### Crystals that contain lithium: calculated mean nearest-neighbour distance, effective electron mass and band gap

For 6 crystals that contain lithium, the mean nearest-neighbour distance, effective electron mass and band gap were calculated with PBEsol. The program used was VASP 6.6.1. The table below shows the results. The column with the mean atomic mass was not calculated. It is obtained from the formula of each crystal.

```
crystal	mean atomic mass (u)	mean nearest-neighbour distance (Å)	electron mass (mₑ)	band gap (eV)
LiCuO (Cmme)	29	1.8179	0.472	1.04
Li4BrN (P-43m)	20	1.9163	0.279	0.69
K2Li2I2O (I4/mmm)	52	2.3064	0.342	2.76
LiBiO2 (R-3m)	62	2.3548	0.375	1.12
Li3VTe3S (R3m)	61	2.3676	1.676	0.70
Li3As (P6_3/mmc)	24	2.5276	0.280	0.54
```

Of all crystals in the table, K2Li2I2O has the largest band gap and Li3As the smallest. The mean atomic mass and the band gap tend to rise together: a higher mean atomic mass usually goes with a larger band gap. Compare LiBiO2 and K2Li2I2O. LiBiO2 has the higher mean atomic mass, 62 u against 52 u. Its band gap, however, is smaller: 1.12 eV against 2.76 eV. Split the table in two groups. The 3 crystals that contain oxygen have a mean band gap of 1.64 eV, and all others have a mean of 0.64 eV.